## Substitution energy and maximum gap near the Fermi level for point defects in crystals that contain silicon: calculated values

Listed below are 7 point defects in crystals that contain silicon with their substitution energy and maximum gap near the Fermi level. All values were calculated with PBE in CP2K.

| crystal | crystal structure | defect | substitution energy (eV) | max. gap near the Fermi level (eV) |
|---|---|---|---|---|
| Si3Ge3N8 | P-6 | Sb-doped, cell of 28 atoms | 4.4 | 1.9 |
| SiC | zinc blende | B-doped, cell of 32 atoms | 2.3 | 1.4 |
| Si2GeN4 | Cc | Se-doped, cell of 28 atoms | 5.0 | 1.4 |
| HfSiC2 | Cm | Sc-doped, −1.5% biaxial strain in the (11-20) plane, cell of 32 atoms | 1.2 | 1.1 |
| BaSi2 | Pnma | N-doped, cell of 24 atoms | 0.7 | 0.8 |
| Si7Ge5 | P3m1 | Ga-doped, cell of 36 atoms | 0.2 | 0.5 |
| RuSi | P2_13 | As-doped, cell of 32 atoms | 1.4 | 0.3 |

The highest substitution energy in the table is found for Se-doped Si2GeN4 (5.0 eV), and the lowest for Ga-doped Si7Ge5 (0.2 eV). A tendency can be seen for the substitution energy to be higher where the maximum gap near the Fermi level is larger. Against this tendency, N-doped BaSi2 has a larger maximum gap near the Fermi level than As-doped RuSi (0.8 eV against 0.3 eV) and still a lower substitution energy (0.7 eV against 1.4 eV). Averaged over the 3 crystals that contain germanium, the substitution energy comes to 3.2 eV. The other crystals give a mean of 1.4 eV.

Neutral defects were assumed throughout, with energies referred to exchange of atoms with the pure elements.